**Results for crystals that contain aluminium: band gaps**

This table contains calculated values of band gaps for 14 crystals that contain aluminium. The calculations used WC and were carried out in PySCF 2.15.1. The geometries are those obtained from an earlier relaxation with PBEsol. Mean atomic masses are obtained from the formulas, not from the calculations.

\begin{tabular}{lrrr}
\hline
crystal & structure & mean atomic mass (u) & band gap (eV) \\
\hline
Al2PtRu & P4/mmm & 88 & 0.00 \\
Al2PtMo & P4/mmm & 86 & 0.00 \\
AlRh & CsCl type & 65 & 0.00 \\
AlCuRu2 & Pmn2\_1 & 73 & 0.00 \\
Al2SbP & R3m & 52 & 0.32 \\
Al2BiSb & P-4m2 & 96 & 0.63 \\
AlSb & zinc blende & 74 & 1.13 \\
Al4As3P & P-43m & 45 & 1.35 \\
TaAlPb2O6 & P4/mmm & 72 & 1.41 \\
AlP & zinc blende & 29 & 1.47 \\
YAl2GaN4 & P-42m & 34 & 1.82 \\
AlInO3 & R3c & 38 & 2.35 \\
LaYAl2O6 & R32 & 38 & 4.62 \\
YAlO3 & R-3c & 33 & 5.06 \\
\hline
\end{tabular}

Mean band gap: 3.83 eV for the 3 crystals that contain yttrium, 0.79 eV for the remaining crystals. On the whole, band gap decreases as mean atomic mass increases. Entries with a higher mean atomic mass mostly show a smaller band gap. Al2BiSb and AlRh deviate from this tendency. Al2BiSb has the higher mean atomic mass of the two (96 u against 65 u), yet its band gap is larger than that of AlRh (0.63 eV against 0.00 eV).